Lattice parameter a, band gap and formation energy of crystals of space group P-43m

The values below are calculated with vdW-DF-cx in SIESTA 5.4.2 and cover the lattice parameter a, band gap and formation energy of 9 crystals of space group P-43m.

```
crystal   a (Å)  band gap (eV)  formation energy (eV/atom)
InB3Sb4   5.629            0.0                        0.51
Cd4Te3Se  6.392            0.6                       -0.30
InB3N4    4.019            3.4                       -0.56
Zn4Te3Se  6.051            1.1                       -0.37
LiAlF4    4.189            7.0                       -3.30
Zn4TeSe3  5.831            1.1                       -0.53
Cu3AgBr4  5.802            0.8                       -0.37
CuAg3Br4  6.078            0.8                       -0.41
Cd4TeSe3  6.188            0.6                       -0.43
```

The band gap mostly decreases as the formation energy increases: a higher formation energy usually comes with a smaller band gap. Compared with Cd4TeSe3, Zn4Te3Se has a higher formation energy (-0.37 eV/atom against -0.43 eV/atom) but a larger band gap (1.1 eV against 0.6 eV), contrary to the trend. The highest formation energy belongs to InB3Sb4, with 0.51 eV/atom. At the other end, the formation energy of LiAlF4 is lowest, with -3.30 eV/atom.